For 16 crystals that contain hafnium, the table gives the Debye temperature, shear modulus and elastic constant C12 as calculated with PBEsol. The calculations were run in VASP 6.6.1.

| crystal | structure | elastic Debye temperature (K) | shear modulus (GPa) | C12 (GPa) |
|---|---|---|---|---|
| HfTiS4 | I-4 | 158 | 7.6 | 1.50 |
| Ba2HfSe2S2 | I4/mmm | 252 | 30.5 | 30.46 |
| HfB | rock salt | 394 | 92.3 | 62.01 |
| Hf3TiB8 | P6/mmm | 790 | 257.0 | 65.17 |
| HfMoSi | P3m1 | 280 | 45.1 | 101.85 |
| Hf2TiTaN4 | I-4m2 | 559 | 172.8 | 120.32 |
| ZrHf2C3 | P-3m1 | 583 | 182.2 | 123.37 |
| HfAu | P4/nmm | 257 | 70.0 | 135.26 |
| HfNb2C3 | P-3m1 | 683 | 212.3 | 139.57 |
| HfTiN2 | P-6m2 | 603 | 160.7 | 157.17 |
| HfAl3B8 | P6/mmm | 756 | 121.2 | 172.01 |
| ZrHfTiGeO8 | I-4 | 412 | 49.3 | 185.53 |
| HfNbN2 | P-6m2 | 588 | 177.4 | 192.78 |
| Hf3GeO8 | R-3 | 496 | 102.4 | 203.04 |
| HfMoC2 | P4/mmm | 622 | 197.5 | 246.51 |
| HfNb2CN2 | I4/mmm | 604 | 167.3 | 265.87 |

The Debye temperature ranges from 158 K for HfTiS4 to 790 K for Hf3TiB8. In this table, a higher shear modulus mostly goes along with a higher Debye temperature. This does not hold for ZrHf2C3 and HfAl3B8. Although ZrHf2C3 has the higher shear modulus of the two (182.2 GPa against 121.2 GPa), its Debye temperature is lower, at 583 K against 756 K. The 3 crystals that contain boron have a mean Debye temperature of 647 K, against 469 K for the rest. Calculations of this kind do not show whether all of these crystals can be made, and some of them exist only on paper.